Using PBEsol+U in Quantum ESPRESSO 7.5, we computed the density and volume per atom of 14 crystals that contain copper. The table summarizes what came out. Note for newcomers: the mean atomic mass column comes from the chemical formula, not from the calculations.

```
crystal        structure  mean atomic mass (u)  density (g/cm³)  volume per atom (Å³)
TlCuSe2            I-42d                   106            7.000                 25.26
InCuO2          P6_3/mmc                    53            6.374                 13.70
InCuO2              R-3m                    53            6.369                 13.71
GaIn2Cu3O6         P-3m1                    49            6.361                 12.75
GaCuO2              R-3m                    41            6.207                 11.05
Cu3N           ReO3 type                    51            6.181                 13.74
AlIn2Cu3O6         P-3m1                    45            6.065                 12.39
CuI          zinc blende                    95            5.867                 26.95
ScIn2Cu3O6         P-3m1                    47            5.853                 13.27
InCuSe2            I-42d                    84            5.748                 24.29
InCuSe2         P6_3/mmc                    84            5.321                 26.24
ScCuSe2            I-42d                    67            4.635                 23.86
CuScO2              R-3m                    35            4.608                 12.66
Al3CuAs2Se2        P-4m2                    57            4.218                 22.25
```

- The largest volume per atom in the table belongs to CuI, and the smallest volume per atom belongs to GaCuO2.
- In most rows, a higher mean atomic mass is paired with a larger volume per atom. Treat this as a tendency, not a rule.
- A counterexample: InCuO2 (P6_3/mmc) (mean atomic mass 53 u, volume per atom 13.70 Å³) and Cu3N (mean atomic mass 51 u, volume per atom 13.74 Å³). The mean atomic mass of InCuO2 (P6_3/mmc) is higher, yet its volume per atom is smaller.
- Group the rows into the 7 crystals that contain oxygen and the rest. The first group has a mean volume per atom of 12.79 Å³, the second a mean of 23.23 Å³.